Screening results: minimum direct gap and mean nearest-neighbour distance for crystals that contain magnesium

Using Quantum ESPRESSO 7.5 with AM05, we computed the minimum direct gap and mean nearest-neighbour distance for a set of 9 crystals that contain magnesium, listed in the table that follows.

```
crystal           structure  minimum direct gap (eV)  mean nearest-neighbour distance (Å)
CaMgAsI                Pmm2                     1.40                               2.7366
MgZn3S4                P3m1                     2.28                               2.3335
KMgF3      cubic perovskite                     7.35                               2.1785
Mg3ZnO4                Pmmm                     3.37                               2.1103
MgIn2O4              spinel                     1.94                               2.0794
MgRh2O4              spinel                     1.05                               2.0233
MgZn2O3               I-4m2                     1.41                               1.9750
MgTa2SnO8              Amm2                     2.40                               1.9222
Mg2TiO4              spinel                     4.56                               1.9110
```

KMgF3 stands out with the largest minimum direct gap in the table (7.35 eV), and MgRh2O4 has the smallest minimum direct gap (1.05 eV). Across this set, knowing the mean nearest-neighbour distance of a crystal says little about its minimum direct gap.